The table lists maximum atomic spin moment and density of states near the Fermi level for 7 point defects in crystals that contain iron. All values were calculated with r2SCAN in VASP. Before these calculations, all structures had been relaxed with PBE.

```
crystal  crystal structure                               defect  max. spin moment of an atom (μB)  DOS within 0.4 eV of the Fermi level (states/eV per atom)
Fe2Ni3                R-3m                             16.7% Mn                             3.426                                                      0.867
Fe6NiPt              Fm-3m  Fe-on-Ni antisite, cell of 32 atoms                             2.963                                                      0.880
HfFe2          cubic Laves           Mn-doped, cell of 24 atoms                             2.694                                                      0.467
FeNi                  R-3m  Fe-on-Ni antisite, cell of 32 atoms                             2.916                                                      0.866
FeSn                P6/mmm           Al-doped, cell of 36 atoms                             2.501                                                      0.483
FeNiB                 Amm2           Cu-doped, cell of 24 atoms                             2.578                                                      0.558
Li3FeN2               Ibam           Ag-doped, cell of 24 atoms                             2.422                                                      0.332
```

Density of states near the Fermi level and maximum atomic spin moment tend to rise together. Where the density of states near the Fermi level is higher, the maximum atomic spin moment is mostly larger. The Fe-on-Ni antisite in Fe6NiPt goes against this: its density of states near the Fermi level is higher than that of Fe2Ni3 with 16.7% Mn (0.880 states/eV per atom against 0.867 states/eV per atom), yet its maximum atomic spin moment is smaller (2.963 μB against 3.426 μB). Split the table by whether the crystals contain nickel. The 4 that do have a mean density of states near the Fermi level of 0.793 states/eV per atom. The others average 0.427 states/eV per atom. For density of states near the Fermi level, the top value is 0.880 states/eV per atom, for the Fe-on-Ni antisite in Fe6NiPt. The bottom value is 0.332 states/eV per atom, for Ag-doped Li3FeN2.